Crystals that contain osmium: calculated Young's modulus, Poisson's ratio and formation energy

The following table contains calculated values of the Young's modulus, Poisson's ratio and formation energy for 6 crystals that contain osmium. The calculations were performed in VASP with PBE.

```
crystal  structure  Young's modulus (GPa)  Poisson's ratio  formation energy (eV/atom)
Pt2Os         Immm                 340.08           0.3108                        0.15
OsAs2         Pnnm                 288.73           0.2122                       −0.22
RuOsAs4       P2/m                 272.57           0.2134                       −0.30
Zr2CuOs     P4/mmm                 155.26           0.3318                       −0.34
OsSi         P2_13                 209.37           0.3351                       −0.36
MgOsO3        R-3c                 168.90           0.3592                       −1.48
```

The formation energy ranges from −1.48 eV/atom for MgOsO3 to 0.15 eV/atom for Pt2Os. As a rule, though not without exceptions, the crystals with the higher formation energy are also those with the higher Young's modulus. This does not hold for Zr2CuOs and OsSi. The formation energy is −0.34 eV/atom for Zr2CuOs and −0.36 eV/atom for OsSi, whereas the Young's modulus is 155.26 GPa for Zr2CuOs and 209.37 GPa for OsSi, so that the Young's modulus of Zr2CuOs is lower.